## Crystals of space group Pa-3: density and mean nearest-neighbour distance

The table lists the calculated density and mean nearest-neighbour distance of 8 crystals of space group Pa-3, obtained with LDA in GPAW.

```
crystal  density (g/cm³)  mean nearest-neighbour distance (Å)
SiP2                3.28                               2.2293
HgSe2               8.17                               2.5078
NiSe2               7.46                               2.3911
InAs                6.39                               2.5961
AlAs                4.13                               2.4093
HfTe2               8.60                               2.8497
CdSe2               6.47                               2.4969
ReTe2              11.09                               2.6451
```

Among these crystals the mean nearest-neighbour distance is largest for HfTe2 (2.8497 Å) and smallest for SiP2 (2.2293 Å). In most cases the mean nearest-neighbour distance is larger where the density is higher. The tendency does not hold for NiSe2 and InAs: the density of NiSe2 is higher (7.46 g/cm³ against 6.39 g/cm³), while its mean nearest-neighbour distance is smaller (2.3911 Å against 2.5961 Å).